The table below lists the Young's modulus and longitudinal speed of sound of 12 crystals of space group P-6m2, as I calculated them with SevenNet-l3i5 in SevenNet 0.13.0.

| crystal | Young's modulus (GPa) | longitudinal speed of sound (km/s) |
|---|---|---|
| Fe2BiP | 81.0 | 3.926 |
| MgTiInC | 75.0 | 4.668 |
| Ta2Nb2CN3 | 319.6 | 6.561 |
| Ni5CuRu | 166.8 | 5.342 |
| Mo2SiC | 216.7 | 6.339 |
| Al3Cu5 | 70.4 | 5.032 |
| FeCo7 | 178.0 | 4.809 |
| TaCo6W | 210.3 | 5.573 |
| Ni2Pd | 165.1 | 5.284 |
| Co12PdIr3 | 200.2 | 5.116 |
| MgHfInC | 83.7 | 3.912 |
| MgZrInC | 72.5 | 4.284 |

The longitudinal speed of sound of Ta2Nb2CN3, 6.561 km/s, is the highest in the table, and that of MgHfInC, 3.912 km/s, is the lowest. The Young's modulus tends to grow with the longitudinal speed of sound, with some exceptions. The tendency does not hold for Al3Cu5 and MgHfInC. The longitudinal speed of sound of Al3Cu5 is higher (5.032 km/s against 3.912 km/s), but its Young's modulus (70.4 GPa) is lower than that of MgHfInC (83.7 GPa). The same break occurs between Ni5CuRu and Co12PdIr3, too. In my data Ni5CuRu has a longitudinal speed of sound of 5.342 km/s and Co12PdIr3 one of 5.116 km/s, so the longitudinal speed of sound of Ni5CuRu is higher. Even so, the Young's modulus of Ni5CuRu comes out at 166.8 GPa, which is lower than the 200.2 GPa of Co12PdIr3. One element changes down its group in MgTiInC 4.668 km/s, MgZrInC 4.284 km/s, MgHfInC 3.912 km/s, and each time the longitudinal speed of sound goes down. A similar longitudinal speed of sound does not mean a similar Young's modulus here: Al3Cu5 (5.032 km/s) and Co12PdIr3 (5.116 km/s) have a Young's modulus of 70.4 GPa and 200.2 GPa. The 3 crystals that contain indium have a mean longitudinal speed of sound of 4.288 km/s, the others one of 5.331 km/s.